**Change in volume per atom and maximum atomic spin moment for a set of point defects in crystals that contain nickel**

The values below are calculated, not measured. They give the change in volume per atom and maximum atomic spin moment of 11 point defects in crystals that contain nickel, from PBEsol runs in the unnamed code.

```
crystal    crystal structure                      defect  change in volume (%)  max. spin moment of an atom (μB)
MnFeNi5Pt               Immm  Cu-doped, cell of 32 atoms                -1.270                               3.2
FeNi3             Cu3Au type   W-doped, cell of 32 atoms                 1.418                               2.9
LaNi5                 P6/mmm  Mn-doped, cell of 36 atoms                 0.536                               2.9
ZnFe2Ni3              P4/mmm                    8.33% Pt                 2.234                               2.6
FeNi                  P4/mmm  Co-doped, cell of 32 atoms                -0.053                               2.6
MnNiP                  P-62m   S-doped, cell of 27 atoms                 0.059                               2.1
Co2NiPt                 Pmmm                    12.5% Zn                -0.626                               1.8
NiO                     R-3m  Ge-doped, cell of 64 atoms                 2.070                               1.3
TiNiBi2S6                 R3  Ge-doped, cell of 40 atoms                -1.403                               1.1
BaNiO3                P6_3mc  Au-doped, cell of 30 atoms                 3.601                               0.3
NiCuO4                  Imma  Ga-doped, cell of 24 atoms                 1.374                               0.1
```

The change in volume per atom is largest for Au-doped BaNiO3 (3.601 %) and smallest for Ge-doped TiNiBi2S6 (-1.403 %). We see no clear link between the maximum atomic spin moment and the change in volume per atom in these data.